Below are lattice parameter a and elastic constant C44 of 13 crystals with the cubic perovskite structure. None of the values is measured. They were computed in the unnamed code with r2SCAN.

| crystal | a (Å) | C44 (GPa) |
|---|---|---|
| CsSnI3 | 6.21 | 5.09 |
| BaTiO3 | 3.99 | 132.87 |
| TiGeO3 | 3.85 | 82.53 |
| SrTiO3 | 3.91 | 122.14 |
| PbTiO3 | 3.94 | 108.63 |
| RbCdF3 | 4.42 | 18.43 |
| CaTiO3 | 3.85 | 106.37 |
| KCdF3 | 4.39 | 14.83 |
| CsSnCl3 | 5.58 | 6.16 |
| RbPbI3 | 6.33 | 3.58 |
| LaAlO3 | 3.79 | 169.55 |
| SrHfO3 | 4.12 | 87.03 |
| CsPbBr3 | 5.94 | 4.75 |

For elastic constant C44, LaAlO3 leads with 169.55 GPa. RbPbI3 comes last with 3.58 GPa. Sorting by elastic constant C44 roughly reverses the order by lattice parameter a. The crystals with a higher elastic constant C44 mostly show a smaller lattice parameter a. Not every pair fits. For BaTiO3, the elastic constant C44 is 132.87 GPa, higher than the 82.53 GPa of TiGeO3. Its lattice parameter a of 3.99 Å is larger than the 3.85 Å of TiGeO3. Down one group: CaTiO3 106.37 GPa, SrTiO3 122.14 GPa, BaTiO3 132.87 GPa. The elastic constant C44 rises at each step.